# Calculated values of formation energy, band gap and volume per atom: crystals that contain magnesium

This entry collects formation energy, band gap and volume per atom for 11 crystals that contain magnesium. The values come from LDA calculations carried out in GPAW 26.7.0.

| crystal | formation energy (eV/atom) | band gap (eV) | volume per atom (Å³) |
|---|---|---|---|
| MgSiN2 (Pna2_1) | -1.472 | 4.3 | 10.4 |
| LuYMgO4 (I4mm) | -3.422 | 3.2 | 11.2 |
| MgO (zinc blende) | -2.881 | 3.7 | 11.6 |
| MgBe2As2 (P-3m1) | -0.353 | 0.3 | 15.3 |
| MgScAu2 (Heusler) | -0.828 | 0.0 | 17.5 |
| MgZn2S3 (Cm) | -1.099 | 2.3 | 19.5 |
| Mg2PCl (P-6m2) | -1.036 | 1.1 | 21.7 |
| LuMg3Sc2 (P-3m1) | -0.020 | 0.0 | 22.3 |
| Mg2PBr (P-6m2) | -0.852 | 0.7 | 23.5 |
| Mg3SiTe (Pmmm) | -0.166 | 0.0 | 25.6 |
| Mg2AsBr (R3m) | -0.818 | 0.0 | 27.2 |

Where the band gap is larger, the volume per atom is usually smaller, although the relation is not strict. Mg2PBr and MgScAu2 run against this trend. The band gap of Mg2PBr is larger (0.7 eV versus 0.0 eV), while its volume per atom is larger (23.5 Å³ versus 17.5 Å³).